# Calculated distance to the site's neighbours and change in volume per atom for point defects in crystals that contain tin

Calculated distance to the site's neighbours and change in volume per atom of 9 point defects in crystals that contain tin (r2SCAN, VASP).

| crystal | crystal structure | defect | mean distance to neighbours (Å) | change in volume (%) |
|---|---|---|---|---|
| Si4Sn | I-4m2 | 6.25% Co | 2.338 | −2.1 |
| Mg4ZrSnO8 | P2/m | 12.5% Bi | 2.388 | 6.6 |
| GeSn | P3m1 | Mn-doped, cell of 32 atoms | 2.552 | −1.5 |
| Si5GeSn4 | Cm | 25% Sb | 2.660 | 0.6 |
| Sn | diamond | 12.5% Al | 2.700 | −4.2 |
| PbSnS2 | P4/mmm | Sb-doped, cell of 32 atoms | 2.831 | −0.9 |
| SnPb3S4 | P4/mmm | 12.5% Bi | 3.064 | 3.5 |
| Ag3Au3Sn2 | P-6m2 | Bi-doped, cell of 24 atoms | 3.086 | 1.7 |
| Ba3SnO | Pm-3m | Ge-doped, cell of 35 atoms | 3.824 | −0.7 |

Across the table, distance to the site's neighbours and change in volume per atom vary without a clear relation. Si5GeSn4 with 25% Sb and Sn with 12.5% Al have nearly the same distance to the site's neighbours (2.660 Å and 2.700 Å) but a clearly different change in volume per atom (0.6 % and −4.2 %).